This table covers 8 point defects in crystals that contain selenium. It gives their gap between filled and empty levels and outward shift of the neighbours, calculated with PBE+D4. The program was CP2K.

| crystal | crystal structure | defect | gap between filled and empty levels (eV) | mean outward shift of neighbours (Å) |
|---|---|---|---|---|
| ZnCd2Te2Se | P3m1 | Te vacancy (next to 1 Cd and 3 Zn), cell of 23 atoms | 0.867 | −0.114 |
| LiSbSe2 | R-3m | Se vacancy, cell of 27 atoms | 0.663 | −0.031 |
| Cd3Hg2Te3Se2 | R3m | Se vacancy (next to 1 Cd and 3 Hg), cell of 29 atoms | 0.348 | −0.068 |
| Cd4Te2SeS | R3m | S-on-Se antisite, cell of 32 atoms | 0.051 | −0.081 |
| Bi3SbSe6 | – | Bi-on-Se antisite (site 6 of 6), sheet, cell of 20 atoms | 0.000 | −0.032 |
| Cd2SeS | P4/mmm | Se vacancy, cell of 31 atoms | 0.000 | 0.016 |
| Se | P3_221 | Se vacancy, cell of 26 atoms | 0.000 | −0.190 |
| Cd8Te6SeS | Pmm2 | Cd vacancy (next to 1 Se and 3 Te), cell of 31 atoms | 0.000 | −0.368 |

There is no clear link between the outward shift of the neighbours and the gap between filled and empty levels in these data. Crystals that contain sulfur: 3 entries, mean gap between filled and empty levels 0.017 eV. All others: mean gap between filled and empty levels 0.376 eV.